## Density of states near the Fermi level, change in volume per atom, distance to the site's neighbours and substitution energy of point defects in crystals that contain titanium

This table holds density of states near the Fermi level, change in volume per atom, distance to the site's neighbours and substitution energy for 8 point defects in crystals that contain titanium. The calculations used PBEsol as implemented in the unnamed plane-wave code.

```
crystal,crystal structure,defect,DOS within 0.4 eV of the Fermi level (states/eV per atom),change in volume (%),mean distance to neighbours (Å),substitution energy (eV)
TiNb2Mo3,P4/mmm,"Hf-doped, cell of 24 atoms",1.1,0.62,2.788,0.4
TiAl,P4/mmm,"Pb-doped, cell of 32 atoms",0.9,1.54,2.909,0.9
Ti5Si3,P6_3/mcm,"Hf-doped, cell of 48 atoms",0.7,0.92,2.651,0.7
Ti2WMoSi4,Pmm2,"V-doped, cell of 32 atoms",0.5,-0.64,2.713,0.5
Zr2Ti2Si3Ge,Pm,"Ga-doped, cell of 32 atoms",0.4,0.51,2.712,0.3
Zr2Ti3N5,R-3m,"Hf-doped, cell of 40 atoms",0.4,-0.15,2.215,0.0
Ti3CN2,Immm,"Nb-doped, cell of 30 atoms",0.3,0.97,2.157,1.2
TiTaC2,R-3m,"V-doped, cell of 32 atoms",0.3,-1.23,2.152,0.6
```

The distance to the site's neighbours is largest for Pb-doped TiAl, with 2.909 Å, and smallest for V-doped TiTaC2, with 2.152 Å. In most cases, the crystal with the higher density of states near the Fermi level also has the larger distance to the site's neighbours. Not all crystals follow this. Hf-doped TiNb2Mo3 has a higher density of states near the Fermi level than Pb-doped TiAl, 1.1 states/eV per atom against 0.9 states/eV per atom. Its distance to the site's neighbours, 2.788 Å, is still smaller than the 2.909 Å of Pb-doped TiAl. All defects are neutral, and their energies refer to exchange of atoms with the pure elements.